## Worked example: density, formation energy and volume per atom of crystals of space group C2/m

The density, formation energy and volume per atom of 10 crystals of space group C2/m were calculated with PBE in SIESTA, and the results are collected in the following table. The mean atomic mass is simply obtained from the formula of each crystal, not from the calculations.

```
crystal     density (g/cm³)  formation energy (eV/atom)  mean atomic mass (u)  volume per atom (Å³)
Sc2Si2O7               3.31                      -3.126                 23.46                11.767
ScAlN2                 4.10                      -1.670                 24.99                10.131
ScGaO3                 4.43                      -2.757                 32.54                12.203
Ti5VC6                 5.02                      -0.881                 30.20                 9.992
Hg2P3                  6.95                       0.045                 98.82                23.620
Zr7HfC8                7.27                      -0.975                 57.07                13.034
Ni5Te8                 7.51                      -0.087                101.10                22.340
ZnCd3O4                7.73                      -1.279                 58.33                12.534
ZrTaCo4Si4             7.78                      -0.633                 62.02                13.242
Ta3Mo4                13.12                      -0.174                132.38                16.755
```

Of all the crystals in the table, Hg2P3 has the largest volume per atom, 23.620 Å³, and Ti5VC6 the smallest, 9.992 Å³. The mean atomic mass and the volume per atom tend to rise together: where the mean atomic mass is higher, the volume per atom is usually larger too.

Ti5VC6 and Sc2Si2O7 go against this tendency. Ti5VC6 has the higher mean atomic mass (30.20 u against 23.46 u), yet its volume per atom is smaller: 9.992 Å³ against 11.767 Å³. A second exception appears when Ta3Mo4 is compared with Hg2P3. Ta3Mo4 has the higher mean atomic mass (132.38 u against 98.82 u), yet its volume per atom of 16.755 Å³ is smaller than the 23.620 Å³ found for Hg2P3. Averaging the volume per atom over the 3 crystals that contain scandium gives 11.367 Å³, compared with 15.931 Å³ for the rest.